In this example we computed the change in volume per atom and distance to the site's neighbours of 10 point defects in crystals that contain selenium. Every calculation used PBEsol and was run in VASP 6.6.1.

| crystal | crystal structure | defect | change in volume (%) | mean distance to neighbours (Å) |
|---|---|---|---|---|
| NaScSe2O6 | Pnma | Y-doped, cell of 40 atoms | 2.723 | 2.23 |
| PbSe | rock salt | P-doped, cell of 32 atoms | -1.241 | 2.93 |
| Bi2SeO2 | I4/mmm | 5.56% Pb | 0.678 | 2.44 |
| MgPbSe2 | R-3m | Ag-doped, cell of 28 atoms | -0.563 | 2.81 |
| ZnCu2GeSe4 | I-42m | 12.5% Pb | 5.235 | 2.84 |
| Hg5Te2Se2S | Cm | Bi-doped, cell of 30 atoms | 2.156 | 2.89 |
| TaInSe2S2 | P2_1/c | 25% As | 2.025 | 2.57 |
| GeSnTeSe | R3m | I-doped, cell of 28 atoms | 0.701 | 3.11 |
| Cr2CdSe4 | spinel | Ga-doped, cell of 28 atoms | -1.235 | 2.51 |
| Mg4TeSeS2 | Imma | P-doped, cell of 32 atoms | 0.056 | 2.66 |

Of all the crystals, ZnCu2GeSe4 with 12.5% Pb had the largest change in volume per atom (5.235 %), while P-doped PbSe had the smallest (-1.241 %). Sorting the crystals by distance to the site's neighbours did not put the change in volume per atom in any clear order.